## Crystals of two elements: formation energy, mean nearest-neighbour distance and longitudinal speed of sound

For 13 crystals of two elements, formation energy, mean nearest-neighbour distance and longitudinal speed of sound were computed with MACE-MPA-0, using MACE 0.3.16, and are collected below.

| crystal | structure | formation energy (eV/atom) | mean nearest-neighbour distance (Å) | longitudinal speed of sound (km/s) |
|---|---|---|---|---|
| Sc2O3 | R-3c | −3.668 | 2.08 | 8.5 |
| CoRh | Fd-3m | 0.076 | 2.64 | 6.1 |
| V7Cu | Im-3m | 0.044 | 2.57 | 5.9 |
| TiPd3 | Cu3Au type | −0.641 | 2.78 | 5.7 |
| Ni3Pd | C2/m | 0.034 | 2.51 | 5.6 |
| Ni2Pd | I4/mmm | 0.026 | 2.52 | 5.5 |
| GeS | rock salt | −0.202 | 2.73 | 5.2 |
| ScSb | rock salt | −0.939 | 2.95 | 4.7 |
| NiAg | R-3m | 0.287 | 2.74 | 4.4 |
| GeSn7 | Cm | 0.008 | 2.77 | 3.3 |
| FeSn2 | P4/mmm | 0.113 | 2.75 | 3.3 |
| La3Pb | Cu3Au type | −0.393 | 3.59 | 2.9 |
| ThAu | Cmcm | −0.614 | 3.07 | 2.8 |

Set side by side, mean nearest-neighbour distance and longitudinal speed of sound mostly run against each other, a larger mean nearest-neighbour distance going with a lower longitudinal speed of sound. Not every pair follows the tendency. The mean nearest-neighbour distance of CoRh is larger than that of Ni3Pd (2.64 Å versus 2.51 Å), while its longitudinal speed of sound of 6.1 km/s is higher than the 5.6 km/s of Ni3Pd.